# Point defects in crystals that contain silicon: change in volume per atom and distance to the site's neighbours

The table below gives the change in volume per atom and distance to the site's neighbours of 13 point defects in crystals that contain silicon, calculated with PET-OMat-S+D3(BJ) in UPET 0.3.1.

```
crystal    crystal structure                                                                defect  change in volume (%)  mean distance to neighbours (Å)
BaCuSi2P3             P2_1/m                                            La-doped, cell of 42 atoms                 -2.61                             3.20
SiSn6O8                F-43m                                            Li-doped, cell of 30 atoms                 -1.65                             1.86
ZrPtSi                  Pnma                                            Zn-doped, cell of 24 atoms                  0.07                             2.50
SiS2                  P2_1/c                                            Ge-doped, cell of 36 atoms                  0.64                             2.23
Si7Sn9                    Cm                                                              11.1% Ga                 -2.85                             2.47
AlAgSiO4                 I-4                                            Ga-doped, cell of 35 atoms                  0.75                             1.84
Zn2SiSnN4                 Pc                                                              12.5% Al                 -0.84                             1.91
Si2GeO6                   C2                                            Al-doped, cell of 36 atoms                  0.04                             1.75
SiC              zinc blende                                            Cu-doped, cell of 54 atoms                  0.38                             1.98
BaAlSiH                 P3m1  Sn-doped, +0.5% biaxial strain in the (0001) plane, cell of 36 atoms                  0.52                             1.94
Si3SnO8                 C2/m                                                               6.25% N                  0.67                             1.90
CoSi                   P2_13                                            Zn-doped, cell of 32 atoms                  0.74                             2.55
ZnSiO3                   R-3                                                              7.14% Sn                  2.11                             2.04
```

If you look for a link between distance to the site's neighbours and change in volume per atom in these data, you will not find a clear one. Zn-doped ZrPtSi and Si7Sn9 with 11.1% Ga have nearly the same distance to the site's neighbours, 2.50 Å and 2.47 Å, but clearly different changes in volume per atom: 0.07 % and -2.85 %. If we split the table, the 5 crystals that contain oxygen average 1.88 Å in distance to the site's neighbours, and the rest average 2.35 Å. The largest distance to the site's neighbours in the table belongs to La-doped BaCuSi2P3, at 3.20 Å, and the smallest to Al-doped Si2GeO6, at 1.75 Å.